Computed maximum shift of a host atom and outward shift of the neighbours of selected selenium vacancies

The following maximum shift of a host atom and outward shift of the neighbours of 17 selenium vacancies come from calculations I ran in LAMMPS with Stillinger-Weber.

```
crystal	crystal structure	defect	max. shift of a host atom (Å)	mean outward shift of neighbours (Å)
Cd3TeSeS	P3m1	Se vacancy, cell of 23 atoms	1.451	-0.433
CdHgTeSe	P3m1	Se vacancy, cell of 35 atoms	1.608	-0.427
Zn2Cd2SeS3	P3m1	Se vacancy (next to 4 Cd), cell of 47 atoms	0.306	-0.231
Zn3Cd3Se2S4	P3m1	Se vacancy (next to 3 Cd and 1 Zn), cell of 35 atoms	0.295	-0.204
Zn3CdSe2S2	P3m1	Se vacancy (next to 3 Cd and 1 Zn), cell of 31 atoms	0.286	-0.187
Zn3Cd3Se5S	P3m1	Se vacancy (site 4 of 5), cell of 35 atoms	0.118	-0.096
ZnCd2SeS2	P3m1	Se vacancy (site 2 of 2), cell of 35 atoms	0.140	-0.091
Zn4SeS3	P3m1	Se vacancy, cell of 31 atoms	0.083	-0.058
Zn2SeS	P3m1	Se vacancy (site 2 of 3), cell of 35 atoms	0.076	-0.054
Cd6TeSe2S3	Cm	Se vacancy (site 1 of 2), cell of 35 atoms	0.092	-0.033
ZnCd5Se5S	Pm	Se vacancy (site 4 of 5), cell of 23 atoms	0.044	-0.033
Cd2SeS	P-4m2	Se vacancy, cell of 31 atoms	0.038	-0.030
ZnCdSe2	P-4m2	Se vacancy, cell of 31 atoms	0.076	-0.005
ZnCd3Se4	P-43m	Se vacancy, cell of 31 atoms	0.100	0.001
ZnCd2Se2S	I-4m2	Se vacancy, cell of 29 atoms	0.063	0.003
Hg2SeS	P3m1	Se vacancy, −0.75% biaxial strain in the (0001) plane, cell of 35 atoms	0.042	0.012
ZnCd5Te3Se3	Cm	Se vacancy (site 2 of 3), cell of 35 atoms	0.099	0.033
```

- Where the outward shift of the neighbours is larger, the maximum shift of a host atom tends to be smaller.
- The tendency does not hold for the Se vacancy in ZnCd5Te3Se3 and the Se vacancy in ZnCd5Se5S. Although the Se vacancy in ZnCd5Te3Se3 has the larger outward shift of the neighbours, 0.033 Å compared with −0.033 Å, its maximum shift of a host atom of 0.099 Å is larger than the 0.044 Å of the Se vacancy in ZnCd5Se5S.
- Taking only the 4 crystals that contain tellurium, the mean maximum shift of a host atom is 0.812 Å, compared with 0.128 Å for all other entries.
- Of all entries, the Se vacancy in CdHgTeSe shows the largest maximum shift of a host atom (1.608 Å) and the Se vacancy in Cd2SeS the smallest (0.038 Å).